Distance to the site's neighbours, maximum atomic spin moment and gap between filled and empty levels computed for phosphorus-doped crystals that contain oxygen

We used the unnamed code with r2SCAN to calculate the distance to the site's neighbours, maximum atomic spin moment and gap between filled and empty levels of 13 phosphorus-doped crystals that contain oxygen, and the table summarizes what came out.

```
crystal   crystal structure                                                            defect  mean distance to neighbours (Å)  max. spin moment of an atom (μB)  gap between filled and empty levels (eV)
Ca2SnO4                Pbam                                         P-doped, cell of 28 atoms                            2.601                              0.52                                      0.72
CaSnO3                  R-3                                         P-doped, cell of 40 atoms                            2.571                              0.49                                      1.16
HfO2                   Pbca                                         P-doped, cell of 48 atoms                            2.471                              0.34                                      0.91
MgTi2O5                Cmcm                                         P-doped, cell of 48 atoms                            2.435                              0.46                                      1.39
LiTaO3                  R3c                                         P-doped, cell of 40 atoms                            2.424                              0.43                                      1.20
CsIO3                   R3m                                         P-doped, cell of 45 atoms                            2.364                              0.41                                      0.93
Sr3Ti2O7             I4/mmm                                         P-doped, cell of 48 atoms                            2.341                              0.45                                      0.80
Ca2Ga2O5               Ima2                                         P-doped, cell of 36 atoms                            2.322                              0.37                                      1.08
BiFeO3                  R3c                                         P-doped, cell of 30 atoms                            2.253                              3.75                                      0.00
ZnO             zinc blende                                         P-doped, cell of 32 atoms                            2.250                              0.28                                      0.00
ZnCr2O4            I4_1/amd                                         P-doped, cell of 28 atoms                            2.247                              2.45                                      0.54
SiO2                 rutile  P-doped, +1% biaxial strain in the (001) plane, cell of 24 atoms                            2.038                              0.31                                      1.55
MoO3                 P2_1/c                                         P-doped, cell of 32 atoms                            1.541                              0.51                                      0.76
```

Across the table, the distance to the site's neighbours ranges from 1.541 Å for P-doped MoO3 to 2.601 Å for P-doped Ca2SnO4. The gap between filled and empty levels does not follow the distance to the site's neighbours in any evident way here. For the 3 crystals that contain calcium, the mean distance to the site's neighbours comes to 2.498 Å, and for the rest it comes to 2.236 Å.